# Density of states near the Fermi level and Fermi velocity of crystals of space group Pmmm

12 crystals of space group Pmmm with their density of states near the Fermi level and Fermi velocity, calculated with PBE in FLEUR. Geometries come from a relaxation with PBEsol. Mean atomic mass follows from the formula, not from the calculations.

```json
[
  {"crystal": "InNiAu2", "DOS within 0.2 eV of the Fermi level (states/eV per atom)": 0.6, "mean atomic mass (u)": 141.86, "mean Fermi velocity (×10⁵ m/s)": 5.050},
  {"crystal": "TaNbMo2", "DOS within 0.2 eV of the Fermi level (states/eV per atom)": 0.6, "mean atomic mass (u)": 116.44, "mean Fermi velocity (×10⁵ m/s)": 6.916},
  {"crystal": "CoRuWMo", "DOS within 0.2 eV of the Fermi level (states/eV per atom)": 0.8, "mean atomic mass (u)": 109.95, "mean Fermi velocity (×10⁵ m/s)": 5.206},
  {"crystal": "HfTaSi2", "DOS within 0.2 eV of the Fermi level (states/eV per atom)": 0.5, "mean atomic mass (u)": 103.90, "mean Fermi velocity (×10⁵ m/s)": 5.985},
  {"crystal": "Ru3Mo", "DOS within 0.2 eV of the Fermi level (states/eV per atom)": 1.0, "mean atomic mass (u)": 99.79, "mean Fermi velocity (×10⁵ m/s)": 4.411},
  {"crystal": "CoAg3", "DOS within 0.2 eV of the Fermi level (states/eV per atom)": 1.0, "mean atomic mass (u)": 95.64, "mean Fermi velocity (×10⁵ m/s)": 2.855},
  {"crystal": "AlFePtRh", "DOS within 0.2 eV of the Fermi level (states/eV per atom)": 0.8, "mean atomic mass (u)": 95.20, "mean Fermi velocity (×10⁵ m/s)": 2.980},
  {"crystal": "CoNiCuPt", "DOS within 0.2 eV of the Fermi level (states/eV per atom)": 1.3, "mean atomic mass (u)": 94.06, "mean Fermi velocity (×10⁵ m/s)": 2.448},
  {"crystal": "FeNi2Pt", "DOS within 0.2 eV of the Fermi level (states/eV per atom)": 1.0, "mean atomic mass (u)": 92.08, "mean Fermi velocity (×10⁵ m/s)": 2.750},
  {"crystal": "Fe2NiPt", "DOS within 0.2 eV of the Fermi level (states/eV per atom)": 0.6, "mean atomic mass (u)": 91.37, "mean Fermi velocity (×10⁵ m/s)": 4.247},
  {"crystal": "TiAlCoNi", "DOS within 0.2 eV of the Fermi level (states/eV per atom)": 0.8, "mean atomic mass (u)": 48.12, "mean Fermi velocity (×10⁵ m/s)": 3.353},
  {"crystal": "ZrTiH2", "DOS within 0.2 eV of the Fermi level (states/eV per atom)": 0.6, "mean atomic mass (u)": 35.28, "mean Fermi velocity (×10⁵ m/s)": 2.916}
]
```

- Mostly, a crystal with a higher Fermi velocity has a lower density of states near the Fermi level.
- Ru3Mo and ZrTiH2 go against this. Ru3Mo has the higher Fermi velocity (4.411 ×10⁵ m/s against 2.916 ×10⁵ m/s) but a higher density of states near the Fermi level (1.0 states/eV per atom against 0.6 states/eV per atom).
- The same holds for CoRuWMo against Fe2NiPt, where the Fermi velocity is higher for CoRuWMo (5.206 ×10⁵ m/s against 4.247 ×10⁵ m/s) while the density of states near the Fermi level is higher (0.8 states/eV per atom against 0.6 states/eV per atom).
- The 3 crystals that contain molybdenum have a mean Fermi velocity of 5.511 ×10⁵ m/s, the others 3.620 ×10⁵ m/s.
- Fermi velocity is highest for TaNbMo2 (6.916 ×10⁵ m/s) and lowest for CoNiCuPt (2.448 ×10⁵ m/s).